### Computed values for crystals that contain gallium: Poisson's ratio, band gap, volume per atom and Young's modulus

What follows is a table of 7 crystals that contain gallium. The Poisson's ratio, band gap, volume per atom and Young's modulus given for each were calculated in VASP 6.6.1 with PBE+D3(BJ).

| crystal | structure | Poisson's ratio | band gap (eV) | volume per atom (Å³) | Young's modulus (GPa) |
|---|---|---|---|---|---|
| AlGaIn2Te4 | P3m1 | 0.2426 | 0.45 | 32.42 | 38.94 |
| GaSb | zinc blende | 0.2512 | 0.00 | 28.83 | 74.23 |
| GaInSe3 | R3m | 0.2908 | 0.32 | 25.43 | 45.65 |
| GaAs | wurtzite | 0.2452 | 0.41 | 22.91 | 103.73 |
| Cs2NaGaF6 | Fm-3m | 0.2871 | 5.95 | 16.75 | 50.05 |
| Al2GaB3As3N3 | P-62m | 0.2606 | 0.53 | 15.41 | 113.03 |
| AlGa2B3P3N3 | P-62m | 0.2619 | 0.23 | 14.61 | 115.36 |

The largest band gap in the table belongs to Cs2NaGaF6 (5.95 eV), the smallest to GaSb (0.00 eV). In this set of crystals, knowing the band gap tells us little about the Young's modulus. The two show no clear connection.

It is worth remembering that PBE+D3(BJ) usually underestimates band gaps compared with measurement.